The table below lists the calculated mean nearest-neighbour distance, maximum atomic spin moment and density of states near the Fermi level of 9 films with (0001) faces that contain cobalt, obtained with PBE in Quantum ESPRESSO 7.5.

```
crystal        crystal structure                     film  mean nearest-neighbour distance (Å)  max. spin moment of an atom (μB)  DOS within 0.2 eV of the Fermi level (states/eV per atom)
FeCo2(0001)                    –  12 Å, Co at the surface                                 2.50                             2.546                                                      1.246
Fe3CoPd(0001)                  –   8 Å, Pd at the surface                                 2.44                             2.909                                                      0.957
CoCuAu(0001)                   –  13 Å, Au at the surface                                 2.52                             1.797                                                      0.953
CoCu2(0001)                    –  13 Å, Cu at the surface                                 2.52                             1.699                                                      0.889
Fe3CoNi(0001)                  –   8 Å, Ni at the surface                                 2.38                             2.757                                                      0.876
CoCuAg(0001)                   –  13 Å, Ag at the surface                                 2.52                             1.756                                                      0.857
Fe3CoPt(0001)                  –   8 Å, Pt at the surface                                 2.44                             2.873                                                      0.855
Co(0001)                     hcp                   12.1 Å                                 2.44                             1.808                                                      0.833
MgCoCu(0001)                   –  13 Å, Mg at the surface                                 2.52                             1.634                                                      0.713
```

At one end of the range sits Fe3CoPd(0001), with a maximum atomic spin moment of 2.909 μB. At the other end is MgCoCu(0001), with 1.634 μB. Broadly, crystals with a larger mean nearest-neighbour distance tend to have a smaller maximum atomic spin moment.

Fe3CoPd(0001) does not fit this tendency: its mean nearest-neighbour distance is larger than that of Fe3CoNi(0001) (2.44 Å against 2.38 Å), yet its maximum atomic spin moment is larger (2.909 μB against 2.757 μB). The mean maximum atomic spin moment is 2.771 μB among the 4 crystals that contain iron and 1.739 μB among the rest.